# Effective electron mass, band gap and effective hole mass in a set of crystals of two elements

The 6 crystals of two elements in the table below are compared by their effective electron mass, band gap and effective hole mass, which were computed with GPAW at the WC level. For the structures, I used geometries that had been relaxed earlier with r2SCAN. It should be said that the mean atomic mass does not come from the calculations but simply from the formula of each crystal.

| crystal | structure | electron mass (mₑ) | mean atomic mass (u) | band gap (eV) | hole mass (mₑ) |
|---|---|---|---|---|---|
| IrAs2 | P2_1/c | 1.29 | 114.02 | 0.79 | 0.49 |
| SnS2 | I-42d | 0.33 | 60.94 | 1.84 | 0.63 |
| CdP2 | I4_122 | 0.33 | 58.12 | 0.65 | 0.55 |
| Si9Pb | I-4 | 0.26 | 46.00 | 0.41 | 0.20 |
| CaCl2 | rutile | 0.92 | 36.99 | 5.20 | 2.25 |
| Si3N4 | P6_3/m | 0.50 | 20.04 | 4.21 | 1.00 |

Crystals with a larger band gap tend to have a larger effective hole mass as well, although this is a general tendency and not a strict rule. IrAs2 does not follow this trend, however: its band gap is larger than that of CdP2 (0.79 eV against 0.65 eV), yet its effective hole mass, 0.49 mₑ, is smaller than the 0.55 mₑ of CdP2. The effective hole mass ranges from 0.20 mₑ for Si9Pb, which has the smallest effective hole mass, up to 2.25 mₑ for CaCl2, which has the largest effective hole mass.